Data brief on sheets that contain arsenic: ionisation energy and electron affinity

The table lists 7 sheets that contain arsenic with their ionisation energy and electron affinity. I calculated all values with rev-vdW-DF2 in Quantum ESPRESSO 7.5.

```
crystal,form,ionisation energy (eV),electron affinity (eV)
Sn2AsBr,single layer,5.30,4.7
As2Se3,2 layers,5.38,4.7
AsN,2 layers,5.10,3.6
As3H5O10,single layer,7.91,4.6
BAs,2 layers,5.16,4.8
SnAsSe3,2 layers,5.36,4.9
Ti2Tl2AsPSe10,single layer,5.89,4.9
```

In this table, the electron affinity and the ionisation energy show no clear relation. Of all entries, As3H5O10 shows the highest ionisation energy, 7.91 eV. At the other end is AsN, with 5.10 eV.